A table of crystals that contain tungsten and their bulk modulus, maximum zone-centre phonon frequency without LO shift, elastic constant C11 and shear modulus

Below are calculated bulk modulus, maximum zone-centre phonon frequency without LO shift, elastic constant C11 and shear modulus for 16 crystals that contain tungsten. The calculations used PBEsol and ran in the unnamed code.

```json
[
  {"crystal": "TaCuW2 (F-43m)", "bulk modulus (GPa)": 249, "max. phonon at Γ, no LO shift (cm⁻¹)": 188.0, "C11 (GPa)": 280, "shear modulus (GPa)": 58.93},
  {"crystal": "WPbS4 (I4_1/a)", "bulk modulus (GPa)": 41, "max. phonon at Γ, no LO shift (cm⁻¹)": 467.7, "C11 (GPa)": 66, "shear modulus (GPa)": 11.57},
  {"crystal": "W3MoN4 (P-6m2)", "bulk modulus (GPa)": 395, "max. phonon at Γ, no LO shift (cm⁻¹)": 586.2, "C11 (GPa)": 671, "shear modulus (GPa)": 169.85},
  {"crystal": "Ti3W5 (R32)", "bulk modulus (GPa)": 232, "max. phonon at Γ, no LO shift (cm⁻¹)": 319.3, "C11 (GPa)": 291, "shear modulus (GPa)": 48.03},
  {"crystal": "WSiN2 (P3m1)", "bulk modulus (GPa)": 299, "max. phonon at Γ, no LO shift (cm⁻¹)": 977.2, "C11 (GPa)": 447, "shear modulus (GPa)": 124.20},
  {"crystal": "VW3CN3 (P3m1)", "bulk modulus (GPa)": 385, "max. phonon at Γ, no LO shift (cm⁻¹)": 703.0, "C11 (GPa)": 692, "shear modulus (GPa)": 216.55},
  {"crystal": "WMo8 (I4/mmm)", "bulk modulus (GPa)": 285, "max. phonon at Γ, no LO shift (cm⁻¹)": 259.8, "C11 (GPa)": 505, "shear modulus (GPa)": 130.94},
  {"crystal": "ZrTi2WSi4 (I-4m2)", "bulk modulus (GPa)": 139, "max. phonon at Γ, no LO shift (cm⁻¹)": 443.6, "C11 (GPa)": 328, "shear modulus (GPa)": 35.80},
  {"crystal": "WPbSe4 (I4_1/a)", "bulk modulus (GPa)": 36, "max. phonon at Γ, no LO shift (cm⁻¹)": 296.3, "C11 (GPa)": 60, "shear modulus (GPa)": 8.53},
  {"crystal": "RhIrW6 (Pm-3)", "bulk modulus (GPa)": 327, "max. phonon at Γ, no LO shift (cm⁻¹)": 261.0, "C11 (GPa)": 629, "shear modulus (GPa)": 134.74},
  {"crystal": "HfWC (P3m1)", "bulk modulus (GPa)": 248, "max. phonon at Γ, no LO shift (cm⁻¹)": 654.3, "C11 (GPa)": 438, "shear modulus (GPa)": 114.69},
  {"crystal": "WSi2 (P6_222)", "bulk modulus (GPa)": 235, "max. phonon at Γ, no LO shift (cm⁻¹)": 419.4, "C11 (GPa)": 454, "shear modulus (GPa)": 158.12},
  {"crystal": "V2W3N5 (P-6m2)", "bulk modulus (GPa)": 381, "max. phonon at Γ, no LO shift (cm⁻¹)": 617.0, "C11 (GPa)": 705, "shear modulus (GPa)": 237.07},
  {"crystal": "WN (wurtzite)", "bulk modulus (GPa)": 321, "max. phonon at Γ, no LO shift (cm⁻¹)": 729.9, "C11 (GPa)": 378, "shear modulus (GPa)": 75.03},
  {"crystal": "RuW (WC type)", "bulk modulus (GPa)": 326, "max. phonon at Γ, no LO shift (cm⁻¹)": 168.2, "C11 (GPa)": 507, "shear modulus (GPa)": 132.40},
  {"crystal": "HfAlWC (P-6m2)", "bulk modulus (GPa)": 185, "max. phonon at Γ, no LO shift (cm⁻¹)": 672.5, "C11 (GPa)": 335, "shear modulus (GPa)": 118.86}
]
```

There is no obvious pattern between the bulk modulus and the maximum zone-centre phonon frequency without LO shift in these data. TaCuW2 and HfWC have nearly the same bulk modulus, 249 GPa and 248 GPa. Their maximum zone-centre phonon frequency without LO shift differs clearly, though: 188.0 cm⁻¹ against 654.3 cm⁻¹. The 5 crystals that contain nitrogen have a mean maximum zone-centre phonon frequency without LO shift of 722.7 cm⁻¹. The others average 377.3 cm⁻¹. WSiN2 has the highest maximum zone-centre phonon frequency without LO shift in the table, at 977.2 cm⁻¹. RuW has the lowest, at 168.2 cm⁻¹.